# The density, mean nearest-neighbour distance and band gap of crystals of space group P3m1

The entries of the following table give the density, mean nearest-neighbour distance and band gap of 12 crystals of space group P3m1, as computed with r2SCAN+D3(BJ) in the unnamed plane-wave code.

```
crystal     density (g/cm³)  mean nearest-neighbour distance (Å)  band gap (eV)
Hf2TeSe2S              7.24                               2.6603            0.0
Al4Se3S                3.24                               2.4092            1.5
Ga3InTe4               5.47                               2.6141            0.7
W2Te3Se                9.51                               2.6606            0.8
AlGa2BAs4              4.89                               2.3031            0.2
Ga3InSe4               5.17                               2.4954            1.2
ZrSn2Se2S4             4.75                               2.5992            0.9
Mo4Se3S5               5.75                               2.4430            0.5
Y2Bi2NCl               7.29                               2.8249            0.0
Ga3InS4                4.15                               2.3780            1.8
Sn4Se7S                5.66                               2.6713            1.0
B5Sb3N8                4.71                               1.7731            0.0
```

The two ends of the range in density are marked by W2Te3Se, with 9.51 g/cm³, and by Al4Se3S, with 3.24 g/cm³. The density and the mean nearest-neighbour distance broadly rise together. Where the density is higher, the mean nearest-neighbour distance is usually larger too.

Comparing Hf2TeSe2S with Sn4Se7S shows a departure from the tendency: Hf2TeSe2S has the higher density (7.24 g/cm³ versus 5.66 g/cm³) but the smaller mean nearest-neighbour distance (2.6603 Å versus 2.6713 Å). Separating the table into the 3 crystals that contain tellurium and the rest gives mean values of the density of 7.41 g/cm³ and 5.07 g/cm³ respectively.